The table lists the band gaps of 10 crystals of space group Fm-3m, calculated with HSE03 in VASP 6.6.1. r2SCAN provides the relaxed crystal structures that these calculations start from. The mean atomic mass in the table follows from the formula rather than from the calculations.

\begin{tabular}{lrr}
\hline
crystal & band gap (eV) & mean atomic mass (u) \\
\hline
K2TiCl6 & 3.1 & 37.6 \\
Li2TaNbO6 & 3.1 & 38.4 \\
Ca2CoWO6 & 0.0 & 41.9 \\
NaTi2BiO6 & 2.6 & 42.4 \\
K2CuSbCl6 & 1.4 & 47.6 \\
Rb2TiCl6 & 3.2 & 47.9 \\
NaHf2BiO6 & 1.9 & 68.5 \\
HfTiPb2O6 & 3.4 & 73.7 \\
K2CuSbBr6 & 0.9 & 74.3 \\
K2SnI6 & 0.6 & 106.5 \\
\hline
\end{tabular}

The band gap ranges from 0.0 eV for Ca2CoWO6 to 3.4 eV for HfTiPb2O6. In this table, the band gap and the mean atomic mass show no clear relation. The mean band gap is 3.1 eV among the 4 crystals that contain titanium, compared with 1.3 eV among the others.